# Calculated change in volume per atom and distance to the site's neighbours for antimony-doped crystals

We calculated the change in volume per atom and distance to the site's neighbours of 13 antimony-doped crystals with PET-OMat-S, using UPET, and list them in the table.

```
crystal	crystal structure	defect	change in volume (%)	mean distance to neighbours (Å)
Cd8SeS7	Cmmm	Sb-doped, cell of 32 atoms	2.6	2.897
WMoN2	Pmc2_1	Sb-doped, cell of 32 atoms	2.4	2.368
Ge3N4	I-43d	Sb-doped, cell of 28 atoms	2.7	2.001
Ga2In2AsP3	Cmm2	Sb-doped, cell of 32 atoms	1.5	2.691
BaSrTi2O6	R3m	Sb-doped, cell of 30 atoms	0.0	2.012
AlAgS2	I-42d	Sb-doped, cell of 32 atoms	2.5	2.653
MgZn4BeSe6	P3m1	Sb-doped, cell of 36 atoms	2.6	2.799
LiTa2AgO6	R3	Sb-doped, cell of 40 atoms	-0.3	2.016
TiSi	Cmmm	Sb-doped, cell of 32 atoms	3.4	2.899
Ti3Pb2O8	C2/m	Sb-doped, cell of 26 atoms	0.4	2.015
CoSi2	fluorite	Sb-doped, cell of 24 atoms	4.3	2.430
Te	P3_121	Sb-doped, cell of 27 atoms	-0.7	2.938
Si2GeC	R3m	Sb-doped, cell of 32 atoms	4.2	2.309
```

Knowing the change in volume per atom of one of these crystals tells us little about its distance to the site's neighbours. A mean change in volume per atom of 4.0 % belongs to the 3 crystals that contain silicon, and one of 1.4 % to all the others.